For 12 films that contain molybdenum, the surface energy, work function and mean nearest-neighbour distance were calculated with PBE, using CP2K, and are collected in the table.

```
crystal	crystal structure	film	surface energy (J/m²)	work function (eV)	mean nearest-neighbour distance (Å)
Mo2N(10-11)	R-3m	4.9 Å	2.114	4.41	2.067
MoC(10-10)	NiAs type	10.0 Å	2.202	4.57	2.149
CoMo2S4(100)	C2/m	11.3 Å	2.339	3.73	2.282
MoSi2(0001)	P6_222	10.9 Å	2.017	4.19	2.506
NbMo5(010)	Cmmm	4.5 Å	2.615	4.14	2.565
TiMo(010)	Cmmm	4.7 Å	2.235	4.47	2.638
WMo(010)	Imma	8.9 Å	3.141	4.86	2.679
WMo2(010)	Fmmm	11.2 Å	2.942	4.59	2.682
W2Mo(001)	Fmmm	13.5 Å	3.281	4.87	2.696
PtMo(100)	Pmma	11.2 Å	2.348	5.00	2.708
Pt2Mo(001)	Immm	8.4 Å	2.322	5.40	2.728
TaNbMo2(110)	Heusler	9.0 Å	2.608	4.49	2.733
```

At the top of the range in mean nearest-neighbour distance stands TaNbMo2(110) with 2.733 Å. At the bottom stands Mo2N(10-11) with 2.067 Å. Crystals with a larger work function mostly have a larger mean nearest-neighbour distance as well. Not all crystals follow this pattern. For MoC(10-10), the work function is 4.57 eV and thus larger than the 4.14 eV of NbMo5(010), while the mean nearest-neighbour distance of MoC(10-10) (2.149 Å) is smaller than that of NbMo5(010) (2.565 Å). Although the work function is almost equal for MoC(10-10) (4.57 eV) and WMo2(010) (4.59 eV), the mean nearest-neighbour distance differs clearly, at 2.149 Å against 2.682 Å.